# Iridium-doped crystals: density of states near the Fermi level and substitution energy

The table below lists the density of states near the Fermi level and substitution energy of 8 iridium-doped crystals, all calculated with PBEsol in GPAW 26.7.0.

```
crystal  crystal structure                      defect  DOS within 0.4 eV of the Fermi level (states/eV per atom)  substitution energy (eV)
CuAg                  R-3m  Ir-doped, cell of 32 atoms                                                       0.31                     0.650
RuO2              P4_2/mnm  Ir-doped, cell of 24 atoms                                                       0.60                     0.553
PtSb2                 Pa-3  Ir-doped, cell of 24 atoms                                                       0.22                     0.461
NiRuSi2             P4/mmm  Ir-doped, cell of 32 atoms                                                       0.38                     0.412
Co                     fcc  Ir-doped, cell of 27 atoms                                                       1.18                     0.263
Li4RhH4               I4/m  Ir-doped, cell of 36 atoms                                                       0.14                     0.094
CoNiSi4               R-3m  Ir-doped, cell of 24 atoms                                                       0.23                     0.076
Co3Ru             P6_3/mmc  Ir-doped, cell of 24 atoms                                                       1.41                    -0.291
```

The highest substitution energy in the table belongs to Ir-doped CuAg (0.650 eV). The lowest belongs to Ir-doped Co3Ru (-0.291 eV). Plotting density of states near the Fermi level against substitution energy for this table would show a scatter without a clear trend. Splitting the table helps here. The 3 crystals that contain cobalt average 0.016 eV in substitution energy, while the rest average 0.434 eV. These are neutral defects, and the energies count atoms as exchanged with the pure elements.